# Crystals of space group P-6m2: computed maximum atomic spin moment and volume per atom

For 6 crystals of space group P-6m2, the maximum atomic spin moment and volume per atom were calculated with r2SCAN using the unnamed code, and the results are collected in the following table.

| crystal | max. spin moment of an atom (μB) | volume per atom (Å³) |
|---|---|---|
| NiAu2Pt | 0.84 | 15.434 |
| MgNiO2 | 1.63 | 10.794 |
| Ca3VAs2C | 1.82 | 22.544 |
| In3Co4Au | 2.15 | 17.194 |
| Cs2V2I3Br3 | 2.58 | 37.380 |
| EuAlGe | 6.86 | 23.476 |

- In most cases, a crystal with a larger maximum atomic spin moment also has a larger volume per atom.
- MgNiO2 and NiAu2Pt run against this tendency: the maximum atomic spin moment of MgNiO2 is larger (1.63 μB against 0.84 μB), yet its volume per atom is smaller (10.794 Å³ against 15.434 Å³).
- At one end of the range lies Cs2V2I3Br3, with a volume per atom of 37.380 Å³. At the other lies MgNiO2, with 10.794 Å³.